Here the calculated effective hole mass and effective electron mass are shown for 8 crystals of two elements. The values come from WC calculations carried out in Elk 10.4.9. Before these calculations, the structures had been relaxed with a different method, PBE. The mean atomic mass follows from the formula of each crystal, so it is known before any calculation is run.

| crystal | structure | mean atomic mass (u) | hole mass (mₑ) | electron mass (mₑ) |
|---|---|---|---|---|
| InP | wurtzite | 72.90 | 0.1 | 0.03 |
| SnO2 | P4_2/mnm | 50.24 | 1.4 | 0.16 |
| GaP | wurtzite | 50.35 | 0.2 | 0.17 |
| SiGe | zinc blende | 50.36 | 0.1 | 0.27 |
| AlP | wurtzite | 28.98 | 0.4 | 0.32 |
| AlP | zinc blende | 28.98 | 0.3 | 0.32 |
| BP | wurtzite | 20.89 | 0.4 | 0.35 |
| BN | wurtzite | 12.41 | 0.7 | 0.41 |

As a general tendency, the effective hole mass and the mean atomic mass move in opposite directions: crystals whose effective hole mass is larger usually have a lower mean atomic mass. BP and SnO2 are one counterexample. The effective hole mass of SnO2 (1.4 mₑ) is larger than that of BP (0.4 mₑ), but the mean atomic mass of SnO2 (50.24 u) is higher than that of BP (20.89 u).